For 15 point defects in crystals that contain aluminium, the table gives the maximum gap near the Fermi level, change in volume per atom and distance to the site's neighbours as calculated with PBE+D3(BJ) using VASP.

```
crystal     crystal structure                                                                 defect  max. gap near the Fermi level (eV)  change in volume (%)  mean distance to neighbours (Å)
Al4TeSe2S                P3m1  Si-doped, +0.75% biaxial strain in the (0001) plane, cell of 32 atoms                                0.32                 −0.62                             2.43
Al4TeSeS2                P3m1                                             Sn-doped, cell of 32 atoms                                0.34                 −0.35                             2.76
InAlN2                   P3m1                                              O-doped, cell of 48 atoms                                0.57                  0.64                             2.27
Al4Te2SeS                P3m1                                             Sn-doped, cell of 32 atoms                                0.62                  0.80                             2.69
Al2Te3                     R3                                                               6.25% Mg                                0.62                 −0.29                             2.81
Al4Se3S                  P3m1     Pb-doped, +3% biaxial strain in the (0001) plane, cell of 32 atoms                                0.67                  0.39                             2.76
AlBPN                   P-6m2                                             Pb-doped, cell of 36 atoms                                0.80                  1.14                             2.07
MgAl2Se2S2               R-3m   Cl-doped, −2.4% biaxial strain in the (0001) plane, cell of 28 atoms                                0.80                  0.42                             2.63
Al2SeS                  P-6m2                                             Hg-doped, cell of 32 atoms                                1.07                 −0.15                             2.59
AlAsSe2S2                 P-4                                             Si-doped, cell of 24 atoms                                1.15                 −2.86                             2.22
AlPS4                    P222                                              F-doped, cell of 24 atoms                                1.70                 −1.38                             2.37
Al3NO3                   R-3m                                              C-doped, cell of 28 atoms                                2.34                  1.39                             1.96
ZnAl2SiO6               P-3m1                                             Ga-doped, cell of 40 atoms                                2.42                 −2.88                             2.04
AlBN2                      Cm                                                               16.7% Zn                                3.02                  5.70                             1.95
AlHO2                  Cmc2_1                      12.5% Si, +0.8% biaxial strain in the (010) plane                                4.99                  3.12                             1.84
```

- Al2Te3 with 6.25% Mg has the largest distance to the site's neighbours in the table (2.81 Å). The smallest belongs to AlHO2 with 12.5% Si (1.84 Å).
- The distance to the site's neighbours mostly falls as the maximum gap near the Fermi level rises across the table.
- Compared with Si-doped Al4TeSe2S, Pb-doped Al4Se3S has the larger maximum gap near the Fermi level (0.67 eV against 0.32 eV) and still the larger distance to the site's neighbours (2.76 Å against 2.43 Å).